# Values of mean nearest-neighbour distance, formation energy, density and lattice parameter c for crystals of space group P422

The table lists the mean nearest-neighbour distance, formation energy, density and lattice parameter c of 12 crystals of space group P422, calculated with SevenNet-0 in SevenNet.

| crystal | mean nearest-neighbour distance (Å) | formation energy (eV/atom) | density (g/cm³) | c (Å) |
|---|---|---|---|---|
| CoPtW8Si2 | 2.502 | -0.131 | 16.54 | 4.98 |
| CoPdW8Si2 | 2.512 | -0.070 | 15.76 | 5.00 |
| CoCuW8Si2 | 2.510 | -0.093 | 15.75 | 4.95 |
| CoNiW8Si2 | 2.525 | -0.166 | 15.70 | 4.94 |
| Th8CdCu3 | 3.006 | -0.076 | 11.20 | 5.65 |
| Th8Cd3Cu | 3.105 | -0.057 | 10.73 | 5.75 |
| In8Cu2AgAu | 2.879 | -0.044 | 8.53 | 5.55 |
| In8Ni3Ag | 2.727 | -0.106 | 8.22 | 5.64 |
| Nb8Ni2SiSn | 2.592 | -0.186 | 8.19 | 5.27 |
| In8NiAg3 | 2.829 | -0.054 | 8.07 | 5.85 |
| HfWTe8 | 2.865 | -0.329 | 7.44 | 6.97 |
| TiAl8CoCu2 | 2.505 | -0.275 | 4.13 | 4.87 |

In the table, the largest lattice parameter c belongs to HfWTe8 (6.97 Å) and the smallest lattice parameter c to TiAl8CoCu2 (4.87 Å). On the whole, the lattice parameter c rises with the mean nearest-neighbour distance, though not in every case. A counterexample is CoNiW8Si2, whose mean nearest-neighbour distance of 2.525 Å is larger than the 2.502 Å of CoPtW8Si2, while its lattice parameter c, 4.94 Å, is smaller than the 4.98 Å found for CoPtW8Si2. Th8CdCu3 likewise departs from the trend. With a larger mean nearest-neighbour distance than In8NiAg3 (3.006 Å against 2.829 Å), it has a lattice parameter c that is smaller, 5.65 Å against 5.85 Å. Nearly equal in mean nearest-neighbour distance (2.879 Å and 2.865 Å), In8Cu2AgAu and HfWTe8 differ clearly in lattice parameter c (5.55 Å and 6.97 Å). The series CoNiW8Si2 4.94 Å, CoPdW8Si2 5.00 Å, CoPtW8Si2 4.98 Å changes one element down a group, but the lattice parameter c neither rises nor falls throughout.

These calculations say nothing about whether all the crystals can be made. Some of them exist only on paper.